# Films that contain copper: work function and density of states near the Fermi level

For 7 films that contain copper, the table gives the work function and density of states near the Fermi level as calculated with WC in SIESTA 5.4.2. Relaxation of the structures was done earlier with r2SCAN, not with the method used here.

| crystal | crystal structure | film | work function (eV) | DOS within 0.2 eV of the Fermi level (states/eV per atom) |
|---|---|---|---|---|
| Sc3AlCu2(101) | P4/mmm | 9.2 Å | 2.984 | 1.2 |
| AlCu(11-20) | R-3m | 4.1 Å | 4.331 | 0.6 |
| SrCu2O3(100) | Cmmm | 9.8 Å | 4.148 | 0.6 |
| Cu3SbSe4(100) | I-42m | 5.6 Å | 5.152 | 0.5 |
| SrCu2Sb2(110) | P4/nmm | 4.5 Å | 3.759 | 0.4 |
| Al6CuRu2(100) | C2/m | 16.7 Å | 3.772 | 0.3 |
| CuAg(11-20) | R-3m | 9.6 Å | 4.109 | 0.3 |

Across these crystals, work function and density of states near the Fermi level do not follow each other in any clear way.